For 13 crystals that contain niobium, the band gap and effective electron mass were calculated with PBEsol using VASP 6.6.1, and the results are given below.

```
crystal              band gap (eV)  electron mass (mₑ)
Nb4Co4SnPb3 (P-43m)            1.0                 1.3
NbPO4 (Pna2_1)                 2.2                 0.9
Li2NbSbO6 (P4/m)               1.5                 0.3
TaNb2AsO10 (P-4)               2.8                 0.6
YNbO4 (P4/nbm)                 3.6                 3.5
NbPO5 (Pnma)                   2.4                 0.8
Nb2Pd3Se8 (Pbam)               0.4                 0.5
MgNb2O6 (P2/c)                 0.6                 4.1
NbSbS4 (I-4)                   0.5                 0.9
Li2MgNb2O7 (I4/mmm)            1.5                 0.4
NaSrHfNbO6 (F-43m)             2.5                 0.5
K3Ta2NbB2O12 (Amm2)            2.4                 0.6
NbGaO4 (C2/m)                  3.6                 1.7
```

At 4.1 mₑ, the effective electron mass of MgNb2O6 is the largest in the table. The smallest is that of Li2NbSbO6, at 0.3 mₑ. Sorting the crystals by band gap reveals no clear pattern in the effective electron mass.